The following table brings together 12 crystals of space group Pm that contain silicon, with lattice parameter b and volume per atom for each, as calculated with LDA in the program GPAW.

| crystal | b (Å) | volume per atom (Å³) |
|---|---|---|
| Si5Ge3 | 3.885 | 20.627 |
| Si3Ge4C | 3.691 | 18.210 |
| Ga3Au2Ir2Si3 | 3.930 | 15.866 |
| HfTiSiGe | 3.706 | 15.854 |
| Zr2TaWSi4 | 3.842 | 15.498 |
| PdPt3Si2Ge2 | 3.597 | 15.176 |
| Ti2PtIrSi4 | 3.920 | 13.775 |
| Si3GeSnC3 | 3.303 | 13.613 |
| Ti3NiSi4 | 3.821 | 13.464 |
| Ni2PtRuSi4 | 3.151 | 12.806 |
| Ni4Si3Ge | 3.338 | 11.858 |
| CoNi3Si3Ge | 3.237 | 11.761 |

The largest lattice parameter b in the table belongs to Ga3Au2Ir2Si3, at 3.930 Å, while Ni2PtRuSi4 sits at the other end with 3.151 Å. There is a general trend linking the two properties. Crystals whose lattice parameter b is larger mostly have a volume per atom that is larger too. The trend does not always hold. Ti2PtIrSi4 has a larger lattice parameter b than Si3Ge4C (3.920 Å against 3.691 Å), yet its volume per atom is smaller: 13.775 Å³ compared with 18.210 Å³. A mean lattice parameter b of 3.387 Å for the 4 crystals that contain nickel stands against 3.734 Å for all the others.